**Computed band gap on the k-point mesh, formation energy and maximum atomic spin moment of crystals of space group C2/c that contain oxygen**

Using VASP with PBE+U, we calculated the band gap on the k-point mesh, formation energy and maximum atomic spin moment of 10 crystals of space group C2/c that contain oxygen. Here are the numbers. Zero stands for any gap under 0.1 eV.

| crystal | gap on the k-point mesh (eV) | formation energy (eV/atom) | max. spin moment of an atom (μB) |
|---|---|---|---|
| K3NaMnO4 | 0.44 | -1.60 | 3.79 |
| MnAg3As2O8 | 0.77 | -1.31 | 3.92 |
| Rb2Fe3O4 | 1.21 | -1.45 | 3.69 |
| Na2CoNiO3 | 1.45 | -1.35 | 2.61 |
| FeGeO3 | 1.46 | -1.92 | 3.75 |
| LaMn2O4 | 1.46 | -2.64 | 4.54 |
| RbNaCoO2 | 1.50 | -1.41 | 2.64 |
| LiVMo2O8 | 1.64 | -2.22 | 1.85 |
| VAsO4F | 1.84 | -2.16 | 1.03 |
| Rb3V2O2F7 | 2.89 | -3.01 | 1.06 |

Broadly speaking, the crystals whose maximum atomic spin moment is larger are the ones whose band gap on the k-point mesh is smaller. For LaMn2O4 against Rb2Fe3O4 it works the other way: the larger maximum atomic spin moment belongs to LaMn2O4 (4.54 μB against 3.69 μB), but the band gap on the k-point mesh of LaMn2O4 is larger (1.46 eV against 1.21 eV).